## Crystals of space group P2_1/c: density and volume per atom

We calculate the density and volume per atom of 17 crystals of space group P2_1/c with PET-MAD-S 1.6, using UPET, and collect the values in the table below. Unlike the other values, the mean atomic mass follows from the formula and requires no calculation.

| crystal | density (g/cm³) | volume per atom (Å³) | mean atomic mass (u) |
|---|---|---|---|
| Ag2Te | 8.2 | 23.119 | 114.45 |
| ZrHfSe4 | 6.4 | 25.367 | 97.60 |
| LaAs2 | 6.3 | 25.532 | 96.25 |
| BaGa2As2 | 5.5 | 25.886 | 85.32 |
| ZrSe2 | 5.7 | 24.130 | 83.06 |
| Al4RuOs | 7.9 | 13.922 | 66.54 |
| Rb3CuO2 | 4.1 | 23.536 | 58.66 |
| Al9Ir2 | 5.9 | 16.160 | 57.03 |
| ZrHfO4 | 7.3 | 12.691 | 55.62 |
| ZrS2 | 4.1 | 20.918 | 51.78 |
| ZrO2 | 5.8 | 11.818 | 41.07 |
| Na3LuF6 | 4.4 | 13.507 | 35.79 |
| SrCrO4 | 3.9 | 14.289 | 33.94 |
| ScAl2InO6 | 4.7 | 10.861 | 30.97 |
| CaBeS4 | 2.6 | 18.668 | 29.56 |
| BeCuN | 4.8 | 9.947 | 28.86 |
| Mg3P2O8 | 2.8 | 12.171 | 20.22 |

The volume per atom ranges from 9.947 Å³ for BeCuN to 25.886 Å³ for BaGa2As2. In most cases, a crystal with a larger volume per atom also has a higher mean atomic mass. An exception is CaBeS4: its volume per atom of 18.668 Å³ is larger than that of ZrHfO4 (12.691 Å³), while its mean atomic mass of 29.56 u is lower than that of ZrHfO4 (55.62 u). With 23.119 Å³ and 23.536 Å³, the volume per atom of Ag2Te and Rb3CuO2 is almost equal, while the mean atomic mass is 114.45 u for Ag2Te and 58.66 u for Rb3CuO2. Averaged over the 6 crystals that contain oxygen, the volume per atom is 14.228 Å³, compared with 19.741 Å³ for the rest.